### Maximum atomic spin moment and outward shift of the neighbours of point defects in crystals that contain selenium

For 10 point defects in crystals that contain selenium, maximum atomic spin moment and outward shift of the neighbours as calculated with PBEsol using the unnamed plane-wave code.

| crystal | crystal structure | defect | max. spin moment of an atom (μB) | mean outward shift of neighbours (Å) |
|---|---|---|---|---|
| ZnSe2O5 | Pbcn | Se vacancy, cell of 31 atoms | 1.01 | 0.34 |
| ZrVSe4 | Pc | Se vacancy (site 4 of 4), cell of 23 atoms | 1.50 | 0.20 |
| Ga2Se3 | I4_1md | Se-on-Ga antisite, cell of 40 atoms | 0.30 | 0.17 |
| Nb3ReSe8 | – | Se vacancy (site 3 of 4), sheet, cell of 35 atoms | 0.00 | 0.16 |
| Al4CdP4Se | R3m | Al vacancy (site 4 of 4), cell of 39 atoms | 0.15 | 0.15 |
| As2Se3 | – | Se-on-As antisite, sheet, cell of 30 atoms | 0.22 | 0.10 |
| Cr4InAgSe8 | F-43m | Ag-on-Se antisite (next to 3 Cr and 1 In), cell of 28 atoms | 2.79 | 0.10 |
| MnSe2 | Pa-3 | Mn vacancy, cell of 23 atoms | 1.35 | 0.07 |
| MnBi2Se4 | C2/m | Mn-on-Bi antisite (6-fold site), cell of 28 atoms | 4.09 | −0.22 |
| CaSeO4 | I4_1/a | Se vacancy, cell of 23 atoms | 0.34 | −0.33 |

Between outward shift of the neighbours and maximum atomic spin moment there is no clear trend in these data. Maximum atomic spin moment ranges from 0.00 μB for the Se vacancy in Nb3ReSe8 to 4.09 μB for the Mn-on-Bi antisite in MnBi2Se4.